For 15 crystals of three elements, the densities of states near the Fermi level were calculated with LDA using GPAW 26.7.0. The results are collected in the following table. Prior to these calculations, all structures had been relaxed using PBEsol. The mean atomic mass is derived from the formula alone and does not come from the calculations.

```
crystal          structure  DOS within 0.2 eV of the Fermi level (states/eV per atom)  mean atomic mass (u)
TiMoC2              P4/mmm                                                      0.406                  42.0
MgAuF3    cubic perovskite                                                      0.729                  55.7
Mn2GaB2               Cmmm                                                      0.748                  40.2
NiPtSi2             Pmn2_1                                                      0.271                  77.5
Si5Ge2C3              P3m1                                                      0.222                  32.2
Ga2AsN                P3m1                                                      0.138                  57.1
VGe2Sn               P-4m2                                                      0.792                  78.7
AlAgTe2               P3m1                                                      0.193                  97.5
In2CuSn                 Pm                                                      0.368                 103.0
WMoN                I4_1md                                                      0.633                  97.9
AgAuSb3                 C2                                                      0.435                 134.0
CdNiPb8               C222                                                      0.533                 182.9
Si5GeC4               P3m1                                                      0.135                  26.1
Mg4OsN4              P-43m                                                      0.839                  38.2
MnFePd6              Fm-3m                                                      0.872                  93.7
```

The density of states near the Fermi level ranges from 0.135 states/eV per atom for Si5GeC4 to 0.872 states/eV per atom for MnFePd6. For these crystals, knowing the mean atomic mass gives little indication of the density of states near the Fermi level. A similar mean atomic mass does not imply a similar density of states near the Fermi level: NiPtSi2 (77.5 u) and VGe2Sn (78.7 u) have values of the density of states near the Fermi level of 0.271 states/eV per atom and 0.792 states/eV per atom.